# Table of electron affinity and minimum direct gap for films that contain oxygen

I calculated the electron affinity and minimum direct gap of 8 films that contain oxygen with r2SCAN+rVV10, using the unnamed code, and put the results in the table below. Before these calculations, the geometries had already been relaxed with PBEsol.

| crystal | crystal structure | film | electron affinity (eV) | minimum direct gap (eV) |
|---|---|---|---|---|
| AlInCu2O4(10-10) | P-3m1 | 10.6 Å | 4.273 | 1.097 |
| Mg2As2O7(110) | C2/m | 15.3 Å | 3.886 | 4.129 |
| Mg4ZnO5(100) | C2/m | 4.3 Å | 3.648 | 0.930 |
| SiGeN2O(100) | P2_1 | 9.6 Å | 3.619 | 3.551 |
| SrYCoO4(100) | I4mm | 7.4 Å | 3.141 | 0.553 |
| HfO2(100) | Pca2_1 | 10.5 Å | 2.889 | 4.597 |
| La2ScInO6(010) | P2_1/c | 11.7 Å | 2.624 | 3.382 |
| La3YO6(11-20) | P3m1 | 5.8 Å | 1.051 | 2.972 |

For these entries the electron affinity and the minimum direct gap look unrelated, at least without a clear trend one way or the other. Of all the entries, HfO2(100) comes out with the largest minimum direct gap (4.597 eV), while the smallest minimum direct gap belongs to SrYCoO4(100) (0.553 eV).